# Calculated maximum gap near the Fermi level and substitution energy for point defects in crystals that contain antimony

Here are 16 point defects in crystals that contain antimony with their maximum gap near the Fermi level and substitution energy. Every value comes from a PBE calculation in CP2K.

| crystal | crystal structure | defect | max. gap near the Fermi level (eV) | substitution energy (eV) |
|---|---|---|---|---|
| K2NbSbO6 | Fm-3m | Sn-doped, cell of 40 atoms | 0.70 | 7.0 |
| Al3GaSb2P2 | P-4m2 | C-doped, cell of 32 atoms | 0.39 | 2.2 |
| Al4SbAsP2 | Pm | Sn-doped, cell of 32 atoms | 0.34 | 2.1 |
| NbFeSb | half-Heusler | W-doped, cell of 24 atoms | 0.37 | 1.9 |
| PbSbS2Br | C2/m | P-doped, cell of 30 atoms | 0.83 | 1.6 |
| YPtSb | half-Heusler | Hf-doped, cell of 24 atoms | 0.24 | 1.2 |
| Sb2TeSe2 | – | Bi-doped, sheet, cell of 35 atoms | 0.61 | 1.2 |
| Al2SbP | R3m | Ge-doped, cell of 28 atoms | 0.30 | 0.5 |
| Al5SbAs4 | I-4 | Te-doped, cell of 40 atoms | 1.42 | 0.4 |
| Al2SbAs | P-4m2 | S-doped, cell of 32 atoms | 0.61 | 0.4 |
| BiSb3Te6 | – | Br-doped, sheet, cell of 20 atoms | 0.56 | −0.1 |
| Al4SbAs3 | Pmm2 | Se-doped, cell of 32 atoms | 1.04 | −0.2 |
| Al3SbAs2 | I-4m2 | S-doped, cell of 30 atoms | 1.19 | −0.5 |
| ZnSb2O4 | P4_2/mbc | Al-doped, cell of 28 atoms | 2.16 | −2.9 |
| NaLiNbSbO6 | R3 | Ti-doped, cell of 40 atoms | 2.47 | −4.4 |
| TaSbO5 | Pm | V-doped, cell of 28 atoms | 1.06 | −4.9 |

On the whole, the crystals with a higher substitution energy are the ones with a smaller maximum gap near the Fermi level. The trend fails for Sn-doped K2NbSbO6 and Ge-doped Al2SbP. Sn-doped K2NbSbO6 leads in substitution energy, 7.0 eV to 0.5 eV, and yet its maximum gap near the Fermi level of 0.70 eV is larger than the 0.30 eV of Ge-doped Al2SbP. Compare C-doped Al3GaSb2P2 with Hf-doped YPtSb as well. The substitution energy is higher for C-doped Al3GaSb2P2, 2.2 eV against 1.2 eV, yet the maximum gap near the Fermi level of C-doped Al3GaSb2P2 is larger: 0.39 eV against 0.24 eV for Hf-doped YPtSb. Looking at substitution energy, the range runs from −4.9 eV for V-doped TaSbO5 up to 7.0 eV for Sn-doped K2NbSbO6. The defect energies are for neutral defects, with atoms exchanged with the pure elements.